Calculated effective electron mass and band gap of crystals that contain silicon

This table gives effective electron mass and band gap for 7 crystals that contain silicon. Calculations done in VASP at the revTPSS level. Relaxation was done separately, with PBE.

| crystal | electron mass (mₑ) | band gap (eV) |
|---|---|---|
| Mg2SiSnN4 (C2) | 0.233 | 2.0 |
| Si3CO8 (Cmmm) | 0.479 | 2.1 |
| La3Si2N3O4 (Immm) | 0.462 | 0.9 |
| TiSiC2 (P6_3mc) | 0.361 | 1.0 |
| Hf3Si3N8 (Imm2) | 0.436 | 1.4 |
| Li2CdSiO4 (C222_1) | 0.461 | 2.9 |
| Si3SnO8 (Cmmm) | 0.324 | 3.2 |

Sorting by effective electron mass says little about band gap here. Similar effective electron mass, different band gap: La3Si2N3O4 (0.462 mₑ, 0.9 eV) and Li2CdSiO4 (0.461 mₑ, 2.9 eV). Split the table. The 4 crystals that contain oxygen have a mean effective electron mass of 0.431 mₑ. The remaining ones have 0.343 mₑ.